### Crystals of three elements: elastic constant C13 and minimum optical phonon frequency

This table gathers calculated elastic constant C13 and minimum optical phonon frequency for 10 crystals of three elements. The calculations were done in UPET 0.3.1 with PET-MAD-S 1.6.

| crystal | structure | C13 (GPa) | min. optical phonon at Γ (cm⁻¹) |
|---|---|---|---|
| SrHgF3 | R3c | 43 | −242 |
| HfNb3N4 | P-6m2 | 83 | 106 |
| YInN2 | R-3m | 106 | 118 |
| HfNb5N6 | P-6m2 | 84 | 77 |
| Cu2AgPt | I4/mmm | 144 | 108 |
| Bi4TeSe3 | R-3m | 47 | 37 |
| AlMoN | P4/nmm | 118 | 80 |
| Mo3Si5C8 | P3m1 | 120 | 60 |
| YSc2As3 | P4/mmm | 34 | 56 |
| MgPb2F6 | P-3m1 | 50 | −181 |

On the whole, the elastic constant C13 goes up with the minimum optical phonon frequency: where the minimum optical phonon frequency is higher, the elastic constant C13 tends to be higher too. Not every pair fits. HfNb3N4 has a minimum optical phonon frequency of 106 cm⁻¹ and Mo3Si5C8 one of 60 cm⁻¹, so the minimum optical phonon frequency of HfNb3N4 is higher, but the elastic constant C13 of HfNb3N4 is lower: 83 GPa, compared with 120 GPa for Mo3Si5C8. In the table, a negative phonon frequency stands for an imaginary one. An imaginary frequency means that the structure is not stable in this form.